Table of volume per atom, maximum zone-centre phonon frequency without LO shift and density for crystals of space group Cm that contain silicon

Calculations with SevenNet-l3i5 in SevenNet gave the volume per atom, maximum zone-centre phonon frequency without LO shift and density shown below for 12 crystals of space group Cm that contain silicon. The mean atomic mass is not a calculated result. It follows from the chemical formula.

| crystal | volume per atom (Å³) | max. phonon at Γ, no LO shift (cm⁻¹) | density (g/cm³) | mean atomic mass (u) |
|---|---|---|---|---|
| ZnSiO3 | 10.76 | 945.45 | 4.4 | 28.29 |
| Mg2SiSnO6 | 12.12 | 919.90 | 4.0 | 29.14 |
| In2SiGeO7 | 12.91 | 1030.55 | 5.2 | 40.21 |
| Sc2HfSiO7 | 13.34 | 1005.36 | 4.6 | 37.13 |
| W3MoSi7Ge | 13.93 | 471.16 | 9.1 | 76.39 |
| ZrV3Si8 | 13.93 | 483.41 | 4.7 | 39.06 |
| TiW3Si5 | 14.11 | 440.87 | 9.7 | 82.20 |
| WSiGe | 14.50 | 437.77 | 10.9 | 94.85 |
| NiPt5Si2Ge2 | 15.41 | 391.38 | 13.3 | 123.55 |
| ZrTa3Si8 | 15.46 | 418.56 | 7.7 | 71.56 |
| La2SiGeO7 | 15.59 | 931.54 | 4.8 | 44.59 |
| ZrSi5Ge6 | 21.64 | 395.53 | 4.3 | 55.62 |

Of all entries, In2SiGeO7 has the highest maximum zone-centre phonon frequency without LO shift (1030.55 cm⁻¹). The lowest belongs to NiPt5Si2Ge2 (391.38 cm⁻¹). Sorting by maximum zone-centre phonon frequency without LO shift shows a tendency: a higher maximum zone-centre phonon frequency without LO shift is usually paired with a lower mean atomic mass. Compare In2SiGeO7 and Mg2SiSnO6. The maximum zone-centre phonon frequency without LO shift is 1030.55 cm⁻¹ for In2SiGeO7 and 919.90 cm⁻¹ for Mg2SiSnO6, and the mean atomic mass is 40.21 u for In2SiGeO7 and 29.14 u for Mg2SiSnO6. The crystal with the higher maximum zone-centre phonon frequency without LO shift thus has the higher mean atomic mass, against the tendency. The maximum zone-centre phonon frequency without LO shift of NiPt5Si2Ge2, 391.38 cm⁻¹, is close to that of ZrSi5Ge6, 395.53 cm⁻¹. Their mean atomic masses differ clearly: 123.55 u against 55.62 u. For the 5 crystals that contain oxygen, the mean maximum zone-centre phonon frequency without LO shift is 966.56 cm⁻¹, compared with 434.10 cm⁻¹ for the others.